The table lists the density of states near the Fermi level and Fermi velocity of 14 crystals of three elements, calculated with LDA in SIESTA. The crystal structures had been relaxed with r2SCAN before these calculations. Unlike the other values, the mean atomic mass comes directly from the formula.

| crystal | DOS within 0.2 eV of the Fermi level (states/eV per atom) | mean atomic mass (u) | mean Fermi velocity (×10⁵ m/s) |
|---|---|---|---|
| ZrNbNi2 (Pm) | 1.10 | 75.4 | 1.88 |
| CoPtMo2 (P3m1) | 1.05 | 111.5 | 3.25 |
| CuRuMo2 (P4mm) | 1.04 | 89.1 | 2.54 |
| ZrVN2 (P4/mmm) | 0.80 | 42.5 | 3.80 |
| Nb2PtRu (P4/mmm) | 0.76 | 120.5 | 4.52 |
| CoCuSn2 (P-3m1) | 0.66 | 90.0 | 5.37 |
| ZrMoN2 (R-3m) | 0.53 | 53.8 | 4.86 |
| PtIrW2 (Pmm2) | 0.49 | 188.7 | 5.44 |
| Al2CoRh (P4/mmm) | 0.42 | 54.0 | 3.27 |
| ZrTiN2 (R-3m) | 0.40 | 41.8 | 6.72 |
| Cu2AgPt (Pmm2) | 0.35 | 107.5 | 6.92 |
| NbAlRu2 (P4/mmm) | 0.33 | 80.5 | 4.33 |
| HfWC2 (R-3m) | 0.28 | 96.6 | 6.12 |
| AlCuAg2 (Cm) | 0.27 | 76.6 | 10.40 |

ZrNbNi2 and AlCuAg2 mark the two ends of the range in density of states near the Fermi level, with 1.10 states/eV per atom and 0.27 states/eV per atom. For most crystals, the higher the density of states near the Fermi level, the lower the Fermi velocity.

PtIrW2 and NbAlRu2 go against this. PtIrW2 has the higher density of states near the Fermi level (0.49 states/eV per atom against 0.33 states/eV per atom), yet its Fermi velocity, 5.44 ×10⁵ m/s, is higher than that of NbAlRu2, 4.33 ×10⁵ m/s. The mean density of states near the Fermi level is 0.87 states/eV per atom among the 3 crystals that contain molybdenum and 0.53 states/eV per atom among the others.